Elastic constant C13 and longitudinal speed of sound for crystals of four elements

Covered here: 7 crystals of four elements, each with its elastic constant C13 and longitudinal speed of sound as calculated by PET-MAD-S 1.6 in UPET.

<table>
<tr><th>crystal</th><th>structure</th><th>C13 (GPa)</th><th>longitudinal speed of sound (km/s)</th></tr>
<tr><td>LiAl2AgTe4</td><td>I-4</td><td>30.26</td><td>3.5</td></tr>
<tr><td>ZnHgSeS</td><td>P3m1</td><td>37.77</td><td>3.6</td></tr>
<tr><td>InTlPN</td><td>R3m</td><td>52.22</td><td>4.1</td></tr>
<tr><td>Al4Sb2AsP</td><td>P-42m</td><td>44.74</td><td>5.3</td></tr>
<tr><td>TaNb2CN2</td><td>P3m1</td><td>110.08</td><td>7.1</td></tr>
<tr><td>YAlGa2N4</td><td>R3m</td><td>91.99</td><td>7.7</td></tr>
<tr><td>Al2GaBN4</td><td>I-42m</td><td>162.93</td><td>10.0</td></tr>
</table>

At 162.93 GPa, the elastic constant C13 of Al2GaBN4 is the highest listed. LiAl2AgTe4 sits at the other end with 30.26 GPa. In general, a higher longitudinal speed of sound goes with a higher elastic constant C13 in this table. Al4Sb2AsP and InTlPN run against this tendency: Al4Sb2AsP has the higher longitudinal speed of sound of the two (5.3 km/s against 4.1 km/s), yet its elastic constant C13 is lower (44.74 GPa against 52.22 GPa). Averaged over the 4 crystals that contain nitrogen, the elastic constant C13 is 104.31 GPa. For the rest, it is 37.59 GPa.